Logged here are 10 crystals of space group Cm that contain sulfur with their minimum direct gaps, computed at the HSE06@PBE level using GPAW. Before these calculations, all structures were relaxed with PBE+D3(BJ). Unlike the other columns, the mean atomic mass is not a computed quantity but follows from the formula.

| crystal | mean atomic mass (u) | minimum direct gap (eV) |
|---|---|---|
| Al6TeSe2S3 | 45.30 | 2.1 |
| GaIn3S4 | 67.80 | 1.6 |
| Ga2SeS | 62.62 | 1.9 |
| In6TeSe2S3 | 89.22 | 1.0 |
| Ga6TeSe2S3 | 66.67 | 1.7 |
| Sb4Te3S3 | 96.60 | 0.5 |
| GaInSeS | 73.89 | 1.4 |
| In4TeSeS2 | 91.25 | 1.1 |
| BeSnS2 | 47.96 | 2.9 |
| Ga2In2TeS3 | 74.11 | 1.3 |

The largest minimum direct gap in the table belongs to BeSnS2 (2.9 eV), and the smallest to Sb4Te3S3 (0.5 eV). Taken across the table, the crystals with the higher mean atomic mass mostly show the smaller minimum direct gap. In4TeSeS2 goes against this: its mean atomic mass is higher than that of In6TeSe2S3 (91.25 u against 89.22 u), yet its minimum direct gap is larger (1.1 eV against 1.0 eV). Of the crystals listed, 6 contain tellurium. Their mean minimum direct gap is 1.3 eV, whilst the others come to 1.9 eV. With just one element replaced by the next in its group, the minimum direct gap goes down step by step: Al6TeSe2S3 2.1 eV, Ga6TeSe2S3 1.7 eV, In6TeSe2S3 1.0 eV.